We compute the elastic constant C33, formation energy, elastic constant C11 and mean nearest-neighbour distance of 12 crystals of space group P3m1 with PBEsol, using VASP, and collect the results in the table below.

```
crystal	C33 (GPa)	formation energy (eV/atom)	C11 (GPa)	mean nearest-neighbour distance (Å)
Mg2AsCl	90	-1.023	79	2.5323
MgCd3Se2S2	85	-0.774	78	2.5350
Mg3Zn2CdTe6	72	-0.585	61	2.7108
Zn2HgS3	132	-0.566	106	2.3654
NaLi5Bi2	53	-0.510	59	2.8157
CuInS2	140	-0.438	113	2.3263
In3NiPd	215	-0.340	167	2.6805
Ga3As2P	153	-0.326	143	2.4014
AlGaIn4As6	121	-0.224	100	2.5458
Hg6SeS5	91	-0.173	81	2.5561
Al2GaSb2As	113	-0.151	97	2.5628
FeCoNi	393	0.036	307	2.4577
```

The elastic constant C11 and the elastic constant C33 put the crystals in identical order. The elastic constant C11 ranges from 59 GPa for NaLi5Bi2 to 307 GPa for FeCoNi.